For 13 crystals that contain zinc, shear modulus, formation energy and Poisson's ratio were calculated with MACE-MPA-0 using MACE 0.3.16. The results are listed below.

| crystal | structure | shear modulus (GPa) | formation energy (eV/atom) | Poisson's ratio |
|---|---|---|---|---|
| Hf4Zn3SnO12 | Im-3 | 80.1 | -2.726 | 0.3150 |
| ZnCdC2O6 | R32 | 38.6 | -1.548 | 0.3334 |
| Mg3Zn2CdSe6 | P3m1 | 18.4 | -0.962 | 0.3294 |
| ZnSe | wurtzite | 25.9 | -0.725 | 0.3079 |
| Zn3Cd5S8 | Cm | 20.4 | -0.696 | 0.3380 |
| ZnCd2S3 | P3m1 | 18.1 | -0.675 | 0.3500 |
| Zn3HgSe2S2 | Cm | 22.2 | -0.590 | 0.3239 |
| Zn3CdHg2Se3S3 | Cm | 18.3 | -0.490 | 0.3337 |
| YZnNi4 | Cmmm | 62.3 | -0.372 | 0.2928 |
| Zn3WN4 | Pmc2_1 | 38.5 | -0.165 | 0.3278 |
| Zn3Ni12Ge | Im-3m | 66.4 | -0.157 | 0.3214 |
| Zn2SiGeSb4 | Pc | 18.3 | 0.014 | 0.3332 |
| ZnAl3In | P-1 | 12.5 | 0.108 | 0.3926 |

Values of Poisson's ratio range from 0.2928 for YZnNi4 to 0.3926 for ZnAl3In. Poisson's ratio and shear modulus tend to move in opposite directions: where Poisson's ratio is higher, shear modulus is usually lower. An exception: ZnCdC2O6 has a Poisson's ratio of 0.3334 against 0.3239 for Zn3HgSe2S2, so the higher value, but a shear modulus of 38.6 GPa against 22.2 GPa, which is higher. With almost equal Poisson's ratio (0.3239, 0.3214), Zn3HgSe2S2 and Zn3Ni12Ge still differ in shear modulus, at 22.2 GPa and 66.4 GPa.